Table of energy above the bulk, ionisation energy and electron affinity for sheets that contain tellurium

For 7 sheets that contain tellurium, the energy above the bulk, ionisation energy and electron affinity were calculated with r2SCAN+D3(BJ) using VASP, and the results are given below.

| crystal | form | energy above the bulk (J/m²) | ionisation energy (eV) | electron affinity (eV) |
|---|---|---|---|---|
| GaIn5Te3Se3 | single layer | 0.24 | 5.8 | 3.9 |
| InSiTe3 | single layer | 0.28 | 5.5 | 4.4 |
| Bi2Te2S | 2 layers | 0.31 | 5.4 | 4.5 |
| CrGeTe3 | 2 layers | 0.34 | 5.2 | 4.6 |
| MnBi2Te4 | single layer | 0.31 | 5.0 | 4.0 |
| Sb4Te5Se | single layer | 0.33 | 5.0 | 4.3 |
| BiSb5Te9 | 2 layers | 0.32 | 4.9 | 4.3 |

The highest ionisation energy in the table belongs to GaIn5Te3Se3 (5.8 eV), the lowest to BiSb5Te9 (4.9 eV). Most crystals with a higher ionisation energy show a lower energy above the bulk, although the pattern is not strict.

The tendency does not hold for CrGeTe3 and BiSb5Te9. With 5.2 eV against 4.9 eV, CrGeTe3 leads in ionisation energy, while its energy above the bulk of 0.34 J/m² is higher than the 0.32 J/m² of BiSb5Te9. Averaged over the 3 crystals that contain bismuth, the ionisation energy is 5.1 eV, compared with 5.4 eV for the rest.